A survey of formation energy, mean nearest-neighbour distance and density in crystals that contain copper

Using UPET 0.3.1 with PET-OMat-S, the formation energy, mean nearest-neighbour distance and density were calculated for 11 crystals that contain copper, and the results are gathered in the table. Unlike the other columns, the mean atomic mass comes from the formula alone rather than from the calculations.

| crystal | formation energy (eV/atom) | mean nearest-neighbour distance (Å) | density (g/cm³) | mean atomic mass (u) |
|---|---|---|---|---|
| CuBi (NiAs type) | 0.1277 | 2.7150 | 10.4 | 136 |
| CaMgCuS3 (P-62m) | -1.0395 | 2.3938 | 3.0 | 37 |
| TiCu2Mo (Pmn2_1) | 0.1495 | 2.5927 | 8.0 | 68 |
| CuS (P6_3/mmc) | -0.1969 | 2.2000 | 4.6 | 48 |
| Cu3AgPt (Cm) | -0.0192 | 2.5707 | 11.9 | 99 |
| AlCu2Ag (R-3m) | -0.0794 | 2.5500 | 7.8 | 65 |
| Cu3AsS4 (Pmn2_1) | -0.2113 | 2.2831 | 4.4 | 49 |
| In2CuAuSn6 (C2) | -0.0552 | 2.8095 | 7.9 | 120 |
| CaCuBi (P6_3/mmc) | -0.4466 | 2.9034 | 6.9 | 104 |
| CuAu2 (P6_3/mmc) | -0.0082 | 2.6515 | 15.7 | 152 |
| Al3Cu2Ir (Fmm2) | -0.2782 | 2.4385 | 7.9 | 67 |

- The mean atomic mass and the mean nearest-neighbour distance tend to rise together, with a higher mean atomic mass generally accompanied by a larger mean nearest-neighbour distance.
- Not every crystal follows this pattern. Compare CuAu2 and CaCuBi, whose mean atomic mass values are 152 u and 104 u, respectively. Although the mean atomic mass of CuAu2 is higher, its mean nearest-neighbour distance (2.6515 Å) is smaller than that of CaCuBi (2.9034 Å).
- Of all entries, CaCuBi shows the largest mean nearest-neighbour distance, 2.9034 Å, and CuS the smallest, 2.2000 Å.